### Films with (010) faces that contain tungsten: surface energy and mean nearest-neighbour distance

The table lists surface energy and mean nearest-neighbour distance for 9 films with (010) faces that contain tungsten, calculated with EAM in LAMMPS 22 Jul 2025.

| crystal | crystal structure | film | surface energy (J/m²) | mean nearest-neighbour distance (Å) |
|---|---|---|---|---|
| TaW2Mo3(010) | Cmm2 | 9.0 Å | 2.266 | 2.72 |
| WMo3(010) | Cmmm | 11.1 Å | 2.267 | 2.71 |
| TaW2Mo2(010) | Fmm2 | 9.1 Å | 2.290 | 2.73 |
| TaW(010) | Cmme | 6.9 Å | 2.245 | 2.76 |
| TaWMo2(010) | Cmm2 | 11.4 Å | 2.223 | 2.73 |
| W3Mo2(010) | Fmmm | 6.7 Å | 2.405 | 2.72 |
| WMo2(010) | C2/m | 6.6 Å | 2.321 | 2.71 |
| TiTaW2(010) | Cmm2 | 4.5 Å | 2.075 | 2.74 |
| Ta2WMo2(010) | Cm | 6.8 Å | 2.197 | 2.73 |

- Crystals with a higher surface energy mostly have a smaller mean nearest-neighbour distance.
- TaW2Mo2(010) and TaW2Mo3(010) break the pattern. The surface energy of TaW2Mo2(010) is higher (2.290 J/m² against 2.266 J/m²), but its mean nearest-neighbour distance is larger (2.73 Å against 2.72 Å).
- The tendency also fails for TaW(010) and Ta2WMo2(010). Although the surface energy of TaW(010) is higher (2.245 J/m² against 2.197 J/m²), its mean nearest-neighbour distance is larger (2.76 Å against 2.73 Å).
- For the 6 crystals that contain tantalum, the mean surface energy comes to 2.216 J/m². The remaining crystals give 2.331 J/m².